### Calculated elastic constant C44, elastic constant C13 and Poisson's ratio of crystals of space group P3m1 that contain nitrogen

The following table summarises elastic constant C44, elastic constant C13 and Poisson's ratio for 12 crystals of space group P3m1 that contain nitrogen. The values were computed in UPET at the PET-OMat-S level.

```
crystal     C44 (GPa)  C13 (GPa)  Poisson's ratio
CoSnN2          13.28      78.85             0.38
Zr3Hf2NbN6     113.02     134.04             0.26
TaCrN2          31.69     149.82             0.40
HfTi2W3N6      207.30     203.28             0.25
MgSiN2          65.20      60.11             0.25
TaCrMo4N6      254.86     232.28             0.25
TiTaNbN3       159.28     247.55             0.33
ZrTaNbN3       160.24     250.12             0.36
Ta3MoN2         40.45     205.06             0.38
Sc3Ga5N8        52.40      94.28             0.30
InTlSbN          0.45      21.24             0.43
TiWN            92.25     168.86             0.30
```

Values of the elastic constant C13 range from 21.24 GPa for InTlSbN to 250.12 GPa for ZrTaNbN3. The elastic constant C44 and the elastic constant C13 tend to rise together, with a higher elastic constant C44 usually accompanied by a higher elastic constant C13. An exception is seen for Zr3Hf2NbN6 and Ta3MoN2: Zr3Hf2NbN6 has the higher elastic constant C44 of the two (113.02 GPa against 40.45 GPa), yet its elastic constant C13 is lower (134.04 GPa against 205.06 GPa).